# Results for crystals that contain nitrogen: density, minimum direct gap and volume per atom

We calculated the density, minimum direct gap and volume per atom of 7 crystals that contain nitrogen with PBE, using VASP. The values are collected below. The mean atomic mass is not a calculated result. It follows from the formula.

```
crystal	density (g/cm³)	minimum direct gap (eV)	volume per atom (Å³)	mean atomic mass (u)
YAlBN3 (P2_1)	4.495	1.73	10.387	28.1
Sc3GaN4 (P6_3mc)	4.140	0.97	13.067	32.6
Ge2SiN4 (Imma)	5.662	2.32	9.610	32.8
Sc7InN8 (P2/m)	4.794	0.40	11.723	33.8
Sc8GaInN10 (P-1)	4.924	1.10	11.538	34.2
Sc3InN4 (I4/mmm)	5.319	0.71	11.931	38.2
LuN (P4/nmm)	10.671	0.60	14.704	94.5
```

- LuN has the largest volume per atom, at 14.704 Å³. Ge2SiN4 has the smallest, at 9.610 Å³.
- Sorting by volume per atom roughly reverses the order by minimum direct gap: a larger volume per atom mostly goes with a smaller minimum direct gap.
- Compare Sc3GaN4 and Sc7InN8: the volume per atom of Sc3GaN4 is larger (13.067 Å³ against 11.723 Å³), while its minimum direct gap of 0.97 eV is larger than the 0.40 eV of Sc7InN8.